For 7 crystals of space group P4/nmm that contain tellurium, the formation energy and mean nearest-neighbour distance were computed with PET-OMat-S using UPET, and the results are given in the table.

```
crystal,formation energy (eV/atom),mean nearest-neighbour distance (Å)
SmSbTe,-1.154,3.16
ThAsTe,-1.171,3.12
KLiTe,-1.091,3.10
GeTe,-0.080,3.00
SmPTe,-1.069,2.99
KCuTe,-0.520,2.97
NaCuTe,-0.485,2.87
```

A larger mean nearest-neighbour distance tends to go with a lower formation energy, although the relation is not strict. The tendency does not hold for GeTe and KCuTe: GeTe has the larger mean nearest-neighbour distance of the two, 3.00 Å against 2.97 Å, but its formation energy, -0.080 eV/atom, is higher than that of KCuTe, -0.520 eV/atom.